The following table holds the surface energy, density of states near the Fermi level and work function of 16 films with (10-10) faces. The values come from calculations in VASP 6.6.1 with r2SCAN.

```
crystal             crystal structure    film  surface energy (J/m²)  DOS within 0.2 eV of the Fermi level (states/eV per atom)  work function (eV)
CrAg2O2(10-10)                  P-3m1   7.6 Å                  1.203                                                        0.3                 4.7
TiMoC2(10-10)                    R-3m   4.4 Å                  3.507                                                        0.4                 4.4
ZrS(10-10)                  NiAs type  11.6 Å                  1.176                                                        0.5                 3.6
ScAgGe(10-10)                   P-62m   9.8 Å                  1.520                                                        0.5                 4.3
Ir3W(10-10)                  P6_3/mmc   9.5 Å                  3.111                                                        0.6                 5.1
Pb(10-10)                         hcp   9.0 Å                  0.354                                                        0.6                 3.8
ThAlRh(10-10)                   P-62m   6.1 Å                  1.512                                                        0.6                 2.8
NiS(10-10)                  NiAs type  11.8 Å                  0.561                                                        0.7                 5.5
ThRh2(10-10)                 P6_3/mmc   8.1 Å                  1.618                                                        0.7                 3.3
Zr3Ti3SiGe2(10-10)              P-62m  18.2 Å                  2.247                                                        0.7                 3.5
YMgAg(10-10)                    P-62m  13.1 Å                  1.236                                                        0.9                 3.2
BaMg2(10-10)                 P6_3/mmc  11.3 Å                  0.477                                                        0.9                 2.3
Sc2Al(10-10)                 P6_3/mmc  16.8 Å                  1.510                                                        0.9                 3.7
CoS(10-10)                  NiAs type   5.7 Å                  0.610                                                        1.0                 5.4
ZrOs2(10-10)                 P6_3/mmc   4.5 Å                  2.827                                                        1.1                 3.9
Ir(10-10)                         hcp   7.1 Å                  2.399                                                        1.3                 5.4
```

In this set, the surface energy does not follow the work function in any clear way. A mean work function of 4.8 eV is found for the 3 crystals that contain sulfur, compared with 3.9 eV for the rest.